Maximum gap near the Fermi level and maximum atomic spin moment of point defects in crystals that contain oxygen

For 14 point defects in crystals that contain oxygen I computed the maximum gap near the Fermi level and maximum atomic spin moment with HSE03 in the unnamed plane-wave code, and the results are collected in the table below. These calculations start from structures that had already been relaxed with PBE.

| crystal | crystal structure | defect | max. gap near the Fermi level (eV) | max. spin moment of an atom (μB) |
|---|---|---|---|---|
| ZnSiO3 | C2/m | Si vacancy, cell of 29 atoms | 2.52 | 0.7 |
| Sc2ZnGeO6 | R3 | Zn-on-Sc antisite (site 1 of 2), cell of 40 atoms | 4.20 | 0.2 |
| AlGaIn2O6 | P-6m2 | Pb-doped, cell of 30 atoms | 1.26 | 0.2 |
| ZnAlInO4 | R3m | Zn vacancy, cell of 48 atoms | 2.54 | 0.4 |
| NaLiTaNbO6 | R3 | Nb vacancy, cell of 39 atoms | 1.68 | 0.7 |
| CuAsH2O4 | Pna2_1 | H vacancy (site 1 of 2), cell of 31 atoms | 1.24 | 0.5 |
| Mg2ZnO3 | Immm | 16.7% As | 0.60 | 0.3 |
| Mg2SiGeO6 | R3 | Ge vacancy, cell of 39 atoms | 3.56 | 0.6 |
| Mg2SnO4 | Imma | In-doped, cell of 28 atoms | 3.22 | 0.3 |
| BiPO5 | Cc | Ge-doped, cell of 42 atoms | 2.19 | 0.1 |
| Li2TaNbO6 | R3 | Nb vacancy, cell of 39 atoms | 1.53 | 0.9 |
| MgSeO4 | Cmcm | Nb-doped, cell of 36 atoms | 3.73 | 0.4 |
| LiTaO3 | R3c | Li-on-Ta antisite, cell of 40 atoms | 1.95 | 0.8 |
| SnP2O7 | P-1 | F-doped, cell of 40 atoms | 3.17 | 0.2 |

The maximum gap near the Fermi level spans from 0.60 eV for Mg2ZnO3 with 16.7% As up to 4.20 eV for the Zn-on-Sc antisite in Sc2ZnGeO6. Sorting by maximum atomic spin moment tells little about the maximum gap near the Fermi level here, as the two do not appear to be related.